We look at 10 films that contain carbon in this table. The columns hold the band gap, ionisation energy and electron affinity. Every value was calculated with VASP using HSE06. Before these calculations, each structure was relaxed with PBEsol.

| crystal | crystal structure | film | band gap (eV) | ionisation energy (eV) | electron affinity (eV) |
|---|---|---|---|---|---|
| Al2TeC(11-20) | R3m | 9.1 Å | 1.11 | 4.8 | 3.733 |
| SiC(110) | zinc blende | 6.2 Å, H-capped | 3.44 | 5.8 | 2.378 |
| SnC(11-20) | wurtzite | 3.6 Å, H-capped | 4.60 | 6.0 | 1.427 |
| TiSiC2(11-20) | P3m1 | 9.7 Å | 1.74 | 4.6 | 2.892 |
| VGaC2(11-20) | P6_3mc | 8.2 Å | 1.09 | 4.9 | 3.787 |
| In2CS(11-20) | P3m1 | 7.6 Å | 1.18 | 5.3 | 4.096 |
| TiSi3C4(11-20) | P3m1 | 6.3 Å | 1.88 | 5.5 | 3.598 |
| CdSiCS(11-20) | P3m1 | 10.0 Å | 1.67 | 5.2 | 3.564 |
| ZrSiC2(11-20) | R3m | 9.9 Å | 1.46 | 4.0 | 2.514 |
| MgSnCS(11-20) | R3m | 3.8 Å | 1.63 | 5.7 | 4.048 |

A rough rule holds in this set. A larger band gap tends to come with a smaller electron affinity. Treat it as a tendency only. Not every pair follows the trend. For TiSi3C4(11-20) the band gap is 1.88 eV and the electron affinity is 3.598 eV. For ZrSiC2(11-20) they are 1.46 eV and 2.514 eV. So TiSi3C4(11-20) has the larger band gap, but its electron affinity is larger. The mean electron affinity is 3.903 eV for the 3 crystals that contain sulfur. It is 2.904 eV for the others in the table.